The following table gathers the maximum gap near the Fermi level and maximum atomic spin moment of 14 point defects in crystals that contain oxygen. All values come from calculations with mTASK, carried out in VASP. All crystal structures had first been relaxed with r2SCAN, and the calculations were then carried out on those structures.

```
crystal    crystal structure                      defect  max. gap near the Fermi level (eV)  max. spin moment of an atom (μB)
CaAl2O4               P2_1/m  Sc-doped, cell of 28 atoms                                 5.2                               0.9
BaMoO4                I4_1/a  Na-doped, cell of 24 atoms                                 5.0                               0.1
MgO                rock salt  Ag-doped, cell of 32 atoms                                 4.9                               0.4
Ba4Zr3O10             I4/mmm  Cs-doped, cell of 34 atoms                                 4.2                               0.4
NbInO4                  P2/c  Cd-doped, cell of 24 atoms                                 4.2                               0.2
MgGeO3                   R-3  Mn-doped, cell of 40 atoms                                 3.9                               4.6
YVO4                  I4_1/a  Hf-doped, cell of 24 atoms                                 3.4                               0.2
LiTaO3                   R3c  Ba-doped, cell of 40 atoms                                 2.5                               0.6
BaTiO3                  P4mm   W-doped, cell of 40 atoms                                 2.4                               0.5
ScTaPb2O6               Pmm2                    16.7% Cl                                 2.4                               0.2
WO3                   P4/nmm                      25% Hf                                 2.1                               0.8
GaAgO2                  R-3m  Pb-doped, cell of 28 atoms                                 1.7                               0.2
RhBO3                   R-3c  Ru-doped, cell of 40 atoms                                 1.0                               0.9
Ag3SeNO3                 R3c  Bi-doped, cell of 32 atoms                                 0.8                               0.2
```

Of the crystals in the table, Sc-doped CaAl2O4 has the largest maximum gap near the Fermi level, 5.2 eV, and Bi-doped Ag3SeNO3 the smallest, 0.8 eV. Comparing the maximum gap near the Fermi level with the maximum atomic spin moment, we find no clear pattern connecting the two for these crystals.